### Crystals of space group R-3m compared by elastic constant C13, mean nearest-neighbour distance, density and elastic constant C44

Here are 12 crystals of space group R-3m, each with its elastic constant C13, mean nearest-neighbour distance, density and elastic constant C44 as calculated by CHGNet 0.3.0. The calculations were run in the chgnet package. One limitation applies throughout: calculations like these do not establish that each crystal can be made, and some are purely hypothetical.

```
crystal     C13 (GPa)  mean nearest-neighbour distance (Å)  density (g/cm³)  C44 (GPa)
HfGeO4            234                               2.1316            8.549     155.79
TiTaO4            228                               2.1014            8.089     124.02
HfVO4             221                               2.0774            8.073     120.41
TiVO4             234                               2.0176            4.823     107.92
Li4Co3RuO8         63                               2.0076            5.225      29.66
Mn3Co2O5           93                               2.1935            5.619      29.50
CdNiO2             88                               2.2082            7.337      21.39
Ni3Cu2SbO8         84                               1.9711            6.033      20.16
CoCu3Pd4O8        129                               1.9540            7.330      15.54
Co3CuPd4O8        144                               1.9466            7.532      12.95
GaP                43                               2.3602            3.982      12.78
Y2C                22                               2.4789            4.432       2.44
```

Crystals with a higher elastic constant C13 tend to have a higher elastic constant C44 as well. Compare Co3CuPd4O8 and Li4Co3RuO8: the elastic constant C13 is higher for Co3CuPd4O8 (144 GPa, against 63 GPa), while the elastic constant C44 is lower (12.95 GPa, against 29.66 GPa).

Of the crystals in the table, 3 contain copper. Their mean elastic constant C44 is 16.22 GPa, against 67.10 GPa for the others. The elastic constant C44 ranges from 2.44 GPa for Y2C up to 155.79 GPa for HfGeO4.